Calculated work function and net spin moment per atom are tabulated for 7 films that contain manganese. Calculations were done with PBE in VASP 6.6.1. Prior to these calculations, all structures had been relaxed with PBEsol.

| crystal | crystal structure | film | work function (eV) | net moment per atom (μB) |
|---|---|---|---|---|
| Mn2NiPd(110) | – | 8 Å, Mn at the surface | 4.52 | 2.18 |
| MnFeGe2(100) | P2_1 | 13.9 Å | 4.21 | 0.91 |
| MnFe2Co(110) | P4/mmm | 5.9 Å | 4.71 | 2.23 |
| MnZn(110) | CsCl type | 4.2 Å | 4.40 | 1.62 |
| MnGa(110) | P4/mmm | 11.3 Å | 4.51 | 1.31 |
| Mn3Sn(0001) | P6_3/mmc | 4.2 Å | 4.40 | 2.08 |
| MnCoNiPd(110) | – | 8 Å, Co at the surface | 4.70 | 1.62 |

A tendency is seen: as the work function rises, the net spin moment per atom mostly rises with it. Compare MnGa(110) (work function 4.51 eV, net spin moment per atom 1.31 μB) with MnZn(110) (work function 4.40 eV, net spin moment per atom 1.62 μB). MnGa(110) has the larger work function, yet the smaller net spin moment per atom. The largest work function is found for MnFe2Co(110) (4.71 eV), the smallest for MnFeGe2(100) (4.21 eV).